Calculations with PBE+U, performed in VASP, yield the net spin moment per atom and band gap on the k-point mesh of the 18 crystals that contain lead listed below. A gap below 0.1 eV counts as zero.

```
crystal	structure	net moment per atom (μB)	gap on the k-point mesh (eV)
KVPbO4	Pnma	0.0	3.28
VPbBO5	P3_1	0.0	2.96
Fe2PbF8	I422	0.0	2.36
NiGe2Pb2O7	P2_12_12	0.2	2.35
V2PbP4O14	P-1	0.2	2.15
LiCoPbF6	P321	0.1	1.37
RbNiPbO4	Pnma	0.0	0.64
Ca2Fe2PbO7	Cmc2_1	0.0	0.63
Mn2Pb3O6	R-3c	0.2	0.62
Cr2PbO4	Ama2	0.9	0.60
Eu2Rh3Pb5	Cmc2_1	1.4	0.00
Mn4Pb2O9F2	C2/m	0.7	0.00
Gd4PtPb	F-43m	5.0	0.00
Gd2Ir3Pb5	Cmc2_1	1.4	0.00
Eu3Ag6Pb5	Pmmn	1.5	0.00
Gd14Pb3P12	R3	3.6	0.00
Eu5NiPb3	P6_3/mcm	3.9	0.00
Gd5Pb3C	P-6c2	2.4	0.00
```

A mean band gap on the k-point mesh of 2.80 eV is found for the 3 crystals that contain vanadium, and one of 0.57 eV for the rest. A larger net spin moment per atom goes, as a rule, with a smaller band gap on the k-point mesh. The tendency does not hold for NiGe2Pb2O7 and Ca2Fe2PbO7. With a net spin moment per atom of 0.2 μB, NiGe2Pb2O7 exceeds Ca2Fe2PbO7 (0.0 μB), but the band gap on the k-point mesh of NiGe2Pb2O7, 2.35 eV, is larger than that of Ca2Fe2PbO7, 0.63 eV.